**Results for crystals with the rock-salt structure: Poisson's ratio, density, volume per atom and bulk modulus**

Each of the 6 crystals with the rock-salt structure in the table was calculated with PBE+SOC in the unnamed code, and the columns give the resulting Poisson's ratio, density, volume per atom and bulk modulus.

```
crystal  Poisson's ratio  density (g/cm³)  volume per atom (Å³)  bulk modulus (GPa)
NbN               0.3279            8.215                 10.80              308.38
HfN               0.2550           13.610                 11.74              264.74
NbC               0.2257            7.726                 11.28              301.70
TiC               0.2128            4.890                 10.17              251.72
HfC               0.1914           12.611                 12.54              235.07
ScN               0.1901            4.265                 11.48              199.83
```

Crystals with a higher bulk modulus mostly have a higher Poisson's ratio as well, though not without exception. Against this tendency, NbC combines a higher bulk modulus than HfN (301.70 GPa against 264.74 GPa) with a Poisson's ratio that is lower (0.2257 against 0.2550). The mean Poisson's ratio is 0.2100 among the 3 crystals that contain carbon and 0.2577 among the others. Of all entries, NbN has the highest Poisson's ratio, 0.3279, and ScN the lowest, 0.1901.